Fermi velocity and volume per atom of crystals that contain carbon

The table below lists the Fermi velocity and volume per atom of 7 crystals that contain carbon, all calculated with PBEsol in VASP.

```
crystal,mean Fermi velocity (×10⁵ m/s),volume per atom (Å³)
AlWPC (P3m1),5.83,14.99
Lu2C (R-3m),2.27,20.01
ZrNbSiC (R3m),3.61,14.78
RuWCN (Pmm2),3.14,9.95
NbGeSnC (Pmm2),4.22,19.27
CoSiC (half-Heusler),5.17,10.17
W2SiC (R-3m),5.14,12.65
```

Among these crystals, AlWPC has the highest Fermi velocity, at 5.83 ×10⁵ m/s, while Lu2C has the lowest, at 2.27 ×10⁵ m/s. There is no evident connection here between the volume per atom and the Fermi velocity. A similar volume per atom does not guarantee a similar Fermi velocity. For AlWPC and ZrNbSiC, the volumes per atom are 14.99 Å³ and 14.78 Å³, while the Fermi velocities are 5.83 ×10⁵ m/s and 3.61 ×10⁵ m/s.